Summary of electron affinity and mean nearest-neighbour distance across films that contain arsenic

The table lists electron affinity and mean nearest-neighbour distance for 10 films that contain arsenic, calculated with r2SCAN in VASP 6.6.1.

| crystal | crystal structure | film | electron affinity (eV) | mean nearest-neighbour distance (Å) |
|---|---|---|---|---|
| InAs(10-10) | wurtzite | 11.2 Å | 4.22 | 2.6105 |
| SbAs(11-20) | R3m | 14.2 Å | 4.62 | 2.6324 |
| LiMgAs(110) | half-Heusler | 8.8 Å | 2.72 | 2.6028 |
| Al3Ga3Sb2As3P(010) | Cm | 12.3 Å | 4.07 | 2.4454 |
| Ga2InSbAs2(100) | Imm2 | 6.3 Å | 4.52 | 2.5149 |
| Sr3As4(010) | Fdd2 | 13.3 Å | 2.61 | 2.7702 |
| Al5SbAs2P2(010) | Imm2 | 4.0 Å | 3.49 | 2.3632 |
| BaCdAsF(100) | P4/nmm | 6.6 Å | 2.71 | 2.6089 |
| Ga3In2SbAs4(100) | I-4m2 | 4.2 Å | 3.86 | 2.4747 |
| AlInAsP(100) | Pmn2_1 | 10.2 Å | 4.16 | 2.4141 |

The electron affinity ranges from 2.61 eV for Sr3As4(010) to 4.62 eV for SbAs(11-20). In this set, the mean nearest-neighbour distance does not follow the electron affinity in any clear way. Of the entries, 5 contain antimony. Their electron affinity averages 4.11 eV, that of the others 3.28 eV.